Here we consider 14 crystals with the zinc-blende structure and report their minimum direct gaps, which were calculated at the HSE03 level with VASP 6.6.1. The structures used here had previously been relaxed with PBE. Unlike the other columns, the mean atomic mass is fixed by the formula and needs no calculation.

```
crystal  mean atomic mass (u)  minimum direct gap (eV)
InN                     64.41                     0.23
CdS                     72.23                     1.87
BAs                     42.87                     3.91
GaAs                    72.32                     0.88
CdTe                   120.00                     1.22
AlP                     28.98                     3.78
AlN                     20.49                     5.08
GaN                     41.87                     2.57
BeTe                    68.31                     4.28
TlCl                   119.91                     3.99
SiC                     20.05                     5.49
AlAs                    50.95                     2.44
CdSe                    95.69                     1.26
BN                      12.41                    10.25
```

Of all entries, BN shows the largest minimum direct gap and InN the smallest. The minimum direct gap and the mean atomic mass broadly move in opposite directions: where the minimum direct gap is larger, the mean atomic mass is usually lower. Among the departures from this tendency is TlCl. Its minimum direct gap of 3.99 eV exceeds the 0.23 eV of InN, whereas its mean atomic mass (119.91 u) is higher than the 64.41 u found for InN. A second exception concerns BeTe and GaN. Although BeTe has the larger minimum direct gap (4.28 eV against 2.57 eV), its mean atomic mass is higher than that of GaN (68.31 u against 41.87 u).